# Net spin moment per atom, volume per atom and density for crystals of three elements

The table lists the net spin moment per atom, volume per atom and density of 11 crystals of three elements, calculated with r2SCAN in VASP.

```
crystal  structure  net moment per atom (μB)  volume per atom (Å³)  density (g/cm³)
TiTaO4        Pmmm                       0.1                11.270            7.191
Ta2CuO6       Cmmm                       0.1                11.542            8.335
Al2CoNi    Heusler                       0.3                11.678            6.100
VInO3          R3c                       0.4                11.338            6.261
Fe3SO6          R3                       0.4                11.941            4.110
HfFeIr6      Fm-3m                       0.4                14.686           19.612
Na4FeO3         Cc                       0.5                14.591            2.785
CoNiCu2       Pmm2                       0.6                11.051            9.193
MnGaCo2    Heusler                       1.1                11.428            8.810
Fe2CoGe      F-43m                       1.5                11.533            8.756
MnFeBi       P-62m                       2.2                18.655            9.488
```

Sorting by the net spin moment per atom gives no recognizable order in the volume per atom. The largest volume per atom belongs to MnFeBi, at 18.655 Å³. The smallest volume per atom belongs to CoNiCu2, at 11.051 Å³. The mean volume per atom is 14.281 Å³ among the 5 crystals that contain iron and 11.384 Å³ among the others.